### Point defects in crystals that contain platinum and their calculated maximum shift of a host atom and outward shift of the neighbours

The table lists the maximum shift of a host atom and outward shift of the neighbours of 8 point defects in crystals that contain platinum, all calculated with PET-MAD-S 1.6 in UPET 0.3.1.

<table>
<tr><th>crystal</th><th>crystal structure</th><th>defect</th><th>max. shift of a host atom (Å)</th><th>mean outward shift of neighbours (Å)</th></tr>
<tr><td>PtSe2</td><td>–</td><td>Pt vacancy, sheet, cell of 35 atoms</td><td>0.6</td><td>-0.112</td></tr>
<tr><td>NaPt3B</td><td>P6/mmm</td><td>Na vacancy (14-fold site), cell of 29 atoms</td><td>0.4</td><td>-0.042</td></tr>
<tr><td>Pd4Pt</td><td>R-3m</td><td>Pt-on-Pd antisite (next to 9 Pd and 3 Pt), cell of 35 atoms</td><td>0.0</td><td>0.000</td></tr>
<tr><td>ZnPt3</td><td>Cu3Au type</td><td>Zn-on-Pt antisite, cell of 32 atoms</td><td>0.0</td><td>-0.021</td></tr>
<tr><td>Al3CuPt</td><td>P3m1</td><td>Pt vacancy, cell of 29 atoms</td><td>0.2</td><td>-0.063</td></tr>
<tr><td>Pt2Si</td><td>P-62m</td><td>Si vacancy (9-fold site), cell of 26 atoms</td><td>0.3</td><td>-0.044</td></tr>
<tr><td>MgPtSb</td><td>half-Heusler</td><td>Mg vacancy, cell of 23 atoms</td><td>0.1</td><td>0.035</td></tr>
<tr><td>CuPt2W</td><td>P4/mmm</td><td>W-on-Cu antisite, cell of 32 atoms</td><td>0.1</td><td>0.002</td></tr>
</table>

Outward shift of the neighbours and maximum shift of a host atom roughly move against each other: where the outward shift of the neighbours is larger, the maximum shift of a host atom is mostly smaller. Compare the Na vacancy in NaPt3B and the Pt vacancy in Al3CuPt. The outward shift of the neighbours of the Na vacancy in NaPt3B is larger (-0.042 Å against -0.063 Å), but its maximum shift of a host atom is larger (0.4 Å against 0.2 Å).